Volume per atom, density and band gap of crystals of space group R3m that contain fluorine

For 8 crystals of space group R3m that contain fluorine, the volume per atom, density and band gap were calculated at the rev-vdW-DF2 level in VASP. The results are tabulated below.

<table>
<tr><th>crystal</th><th>volume per atom (Å³)</th><th>density (g/cm³)</th><th>band gap (eV)</th></tr>
<tr><td>CuBiNF</td><td>14.6</td><td>8.7</td><td>0.00</td></tr>
<tr><td>Co2PF</td><td>12.0</td><td>5.8</td><td>0.00</td></tr>
<tr><td>ScAuH2F2</td><td>13.6</td><td>5.7</td><td>0.00</td></tr>
<tr><td>Co2NF</td><td>11.0</td><td>5.7</td><td>0.00</td></tr>
<tr><td>NiBrF</td><td>16.9</td><td>5.2</td><td>0.41</td></tr>
<tr><td>ScCuH2F2</td><td>12.3</td><td>3.3</td><td>0.00</td></tr>
<tr><td>NaScH2F2</td><td>11.8</td><td>2.5</td><td>3.23</td></tr>
<tr><td>KScH2F2</td><td>13.7</td><td>2.5</td><td>3.37</td></tr>
</table>

A mean density of 3.5 g/cm³ was found for the 4 crystals that contain hydrogen, compared with 6.3 g/cm³ for the remainder. In most cases, the crystals with the higher density showed the smaller band gap. NiBrF and ScCuH2F2 went against this trend. NiBrF had the higher density of the two (5.2 g/cm³ against 3.3 g/cm³), yet its band gap was larger: 0.41 eV against 0.00 eV.